Formation energy and mean nearest-neighbour distance, crystals that contain platinum

Listed below are 9 crystals that contain platinum. Their formation energy and mean nearest-neighbour distance were calculated in VASP with PBE. Mean atomic mass: from the formula, not from the calculations.

```
crystal,formation energy (eV/atom),mean nearest-neighbour distance (Å),mean atomic mass (u)
Pd3PtSi4 (Pm),-0.573,2.45,78.3
Al8CoCuPtRh (Cmmm),-0.438,2.50,53.0
Pt2Si (P6_3/mmc),-0.436,2.51,139.4
Zn3AlPt3Ge (Amm2),-0.393,2.61,110.1
CuPt2 (I4/mmm),-0.089,2.67,151.2
PtRu2 (C2/c),0.028,2.70,132.4
VPt4Mo (C2/m),-0.471,2.72,154.5
PdPtTe2 (P-3m1),-0.290,2.82,139.2
PtPb2 (I4/mcm),-0.145,3.00,203.2
```

Mean nearest-neighbour distance and mean atomic mass tend to rise together in this table. PtRu2 and Pt2Si go against this. PtRu2 has the larger mean nearest-neighbour distance (2.70 Å against 2.51 Å) but a lower mean atomic mass (132.4 u against 139.4 u). The tendency also fails for PdPtTe2 and CuPt2: with a larger mean nearest-neighbour distance than CuPt2 (2.82 Å against 2.67 Å), PdPtTe2 still has a lower mean atomic mass (139.2 u against 151.2 u). PtPb2 has the largest mean nearest-neighbour distance (3.00 Å), and Pd3PtSi4 has the smallest mean nearest-neighbour distance (2.45 Å). Mean nearest-neighbour distance hardly separates Al8CoCuPtRh and Pt2Si (2.50 Å, 2.51 Å), but mean atomic mass does (53.0 u, 139.4 u).